We calculated band gap, ionisation energy and mean nearest-neighbour distance for 13 films with (10-10) faces. The method was PBEsol and the program was VASP. The results are collected in the table below.

| crystal | crystal structure | film | band gap (eV) | ionisation energy (eV) | mean nearest-neighbour distance (Å) |
|---|---|---|---|---|---|
| Sc2GaN3(10-10) | P-3m1 | 10.8 Å | 1.1 | 4.3 | 2.05 |
| ZnTe(10-10) | – | 7 Å, Te at the surface | 1.8 | 5.2 | 2.56 |
| BP(10-10) | – | 8 Å, B at the surface | 0.6 | 5.1 | 1.90 |
| InP(10-10) | wurtzite | 3.6 Å | 1.7 | 5.3 | 2.49 |
| Al6SbAs5(10-10) | P31m | 18.3 Å | 1.2 | 5.2 | 2.46 |
| ZnSe(10-10) | wurtzite | 3.4 Å | 2.3 | 5.7 | 2.37 |
| Sc2Al3InN6(10-10) | P31m | 9.8 Å | 2.1 | 4.4 | 1.91 |
| Cd3Te2S(10-10) | – | 12 Å, S at the surface | 1.0 | 5.5 | 2.64 |
| LiAgCl2(10-10) | R-3m | 5.4 Å | 2.5 | 6.0 | 2.41 |
| MgTe(10-10) | P6_3mc | 3.9 Å | 2.8 | 5.8 | 2.71 |
| ZnS(10-10) | wurtzite | 6.6 Å | 2.4 | 6.0 | 2.24 |
| GaSb(10-10) | – | 11 Å, Sb at the surface | 0.4 | 4.5 | 2.62 |
| Cd4TeSe3(10-10) | – | 15 Å, Te at the surface | 0.6 | 5.1 | 2.64 |

Most crystals with a larger band gap also have a higher ionisation energy. This is a tendency, not a strict rule. Sc2Al3InN6(10-10) and Cd3Te2S(10-10) go against this tendency. Sc2Al3InN6(10-10) has the larger band gap of the two (2.1 eV and 1.0 eV), but its ionisation energy of 4.4 eV is lower than that of Cd3Te2S(10-10), which is 5.5 eV. Averaged over the 3 crystals that contain zinc, the ionisation energy is 5.6 eV. Averaged over all other crystals, it is 5.1 eV.